Listed below are the Debye temperature and minimum direct gap of 20 crystals of two elements. None of the values is taken from experiment: each was calculated with r2SCAN, with VASP 6.6.1 used for the runs.

```
crystal            elastic Debye temperature (K)  minimum direct gap (eV)
Cu2S (Pn-3m)                                  80                      1.7
HgS (P3_221)                                 136                      1.9
CsH (rock salt)                              144                      2.7
SrBr2 (fluorite)                             171                      5.0
KBr (CsCl type)                              189                      5.1
SiSn (R-3m)                                  277                      0.7
KF (rock salt)                               334                      6.9
FeTe2 (Pnnm)                                 372                      0.9
AlAs (wurtzite)                              400                      2.3
GaF3 (R-3c)                                  488                      6.1
TiC (zinc blende)                            495                      0.7
ScN (zinc blende)                            512                      2.8
Si7Ge (P-4m2)                                600                      0.9
TiO2 (I4_1/amd)                              601                      2.8
YN (rock salt)                               631                      1.0
WN2 (P6_3/mmc)                               689                      1.8
Si7C (I-42m)                                 740                      0.6
GeC (zinc blende)                            748                      3.7
Al2O3 (C2/m)                                 887                      5.9
SiC3 (P-4m2)                                1493                      2.2
```

No clear relation between the Debye temperature and the minimum direct gap can be seen in this table. The Debye temperature ranges from 80 K for Cu2S to 1493 K for SiC3.